For 10 crystals that contain niobium, the band gaps were calculated with PW91 using GPAW, and the results are given in the following table. The crystal structures had been relaxed with r2SCAN before these calculations were made. No calculation was needed for the mean atomic mass, which was derived from the formula of each crystal.

| crystal | mean atomic mass (u) | band gap (eV) |
|---|---|---|
| NbN (NiAs type) | 53.5 | 0.0 |
| Nb2Se5 (I4/mmm) | 83.0 | 0.0 |
| TiNbSe4 (Pmn2_1) | 76.1 | 0.0 |
| HfNb3O8 (Immm) | 48.8 | 0.0 |
| Ta2NbN3 (P3) | 82.8 | 0.0 |
| Nb2O5 (I4/mmm) | 38.0 | 0.8 |
| LaNbO4 (P-4m2) | 49.3 | 1.4 |
| YNbO4 (P-4m2) | 41.0 | 1.7 |
| ScNbO4 (P-4m2) | 33.6 | 1.9 |
| NbAlO4 (P-4m2) | 30.6 | 2.2 |

- The band gap and the mean atomic mass generally moved in opposite directions: a larger band gap mostly went with a lower mean atomic mass.
- One exception was LaNbO4, whose band gap of 1.4 eV was larger than the 0.0 eV of HfNb3O8, while its mean atomic mass, 49.3 u, was higher than that of HfNb3O8, 48.8 u.
- Each step down the group in the series ScNbO4 1.9 eV, YNbO4 1.7 eV, LaNbO4 1.4 eV brought a decrease in the band gap.